For 8 crystals of space group Immm, we collect here the longitudinal speed of sound and bulk modulus as calculated with PET-OMAD-S using UPET 0.3.1. The mean atomic mass is included for reference. It follows from the formula and is not an outcome of the calculations.

\begin{tabular}{lrrr}
\hline
crystal & longitudinal speed of sound (km/s) & mean atomic mass (u) & bulk modulus (GPa) \\
\hline
GaBSbAs & 4.28 & 69 & 82 \\
Ta2AlGe & 4.53 & 115 & 156 \\
Sr2CuO3 & 5.66 & 48 & 103 \\
ZrTa6C7 & 6.11 & 90 & 293 \\
La3Si2N3O4 & 6.68 & 48 & 170 \\
Sc5In2N7 & 7.95 & 39 & 193 \\
NbMoB4 & 8.39 & 39 & 273 \\
Si3GeO8 & 10.38 & 24 & 268 \\
\hline
\end{tabular}

The bulk modulus and the longitudinal speed of sound tend to rise together, with a higher bulk modulus generally accompanied by a higher longitudinal speed of sound. Still, there are departures from the trend, such as ZrTa6C7 and Sc5In2N7. Here ZrTa6C7 has the higher bulk modulus, at 293 GPa against 193 GPa, while its longitudinal speed of sound is lower, at 6.11 km/s against 7.95 km/s. At one end of the range sits ZrTa6C7, with a bulk modulus of 293 GPa. At the other end is GaBSbAs, with 82 GPa.